### The minimum direct gap and ionisation energy of films that contain arsenic

Using GPAW 26.7.0 and PBEsol+D3(BJ), I worked out the minimum direct gap and ionisation energy of 9 films that contain arsenic. The results are gathered in the table. The geometries were relaxed beforehand, using PBE.

| crystal | crystal structure | film | minimum direct gap (eV) | ionisation energy (eV) |
|---|---|---|---|---|
| AlIn2As2P(010) | Cm | 8.4 Å | 1.30 | 5.15 |
| AlGa2As3(100) | Imm2 | 10.2 Å | 1.19 | 5.10 |
| Al2InAs3(010) | Imm2 | 12.4 Å | 1.16 | 5.16 |
| HgGeAsN(11-20) | P3m1 | 7.7 Å | 1.07 | 5.24 |
| In2SbAs(11-20) | P3m1 | 9.0 Å | 0.86 | 4.94 |
| GaInSbAs(11-20) | R3m | 8.8 Å | 0.76 | 4.80 |
| Ga2InSb2As(11-20) | P3m1 | 8.8 Å | 0.74 | 4.76 |
| AlBAs2(11-20) | R3m | 16.7 Å | 0.71 | 4.57 |
| LiCdAs(110) | half-Heusler | 11.2 Å | 0.33 | 4.25 |

Of all the crystals in the table, HgGeAsN(11-20) has the highest ionisation energy, 5.24 eV. The lowest ionisation energy, 4.25 eV, belongs to LiCdAs(110). Crystals with a higher ionisation energy mostly turn out to have a larger minimum direct gap as well. HgGeAsN(11-20) and AlIn2As2P(010) break the pattern. With 5.24 eV, HgGeAsN(11-20) has the higher ionisation energy (against 5.15 eV for AlIn2As2P(010)), while its minimum direct gap of 1.07 eV is smaller than the 1.30 eV of AlIn2As2P(010).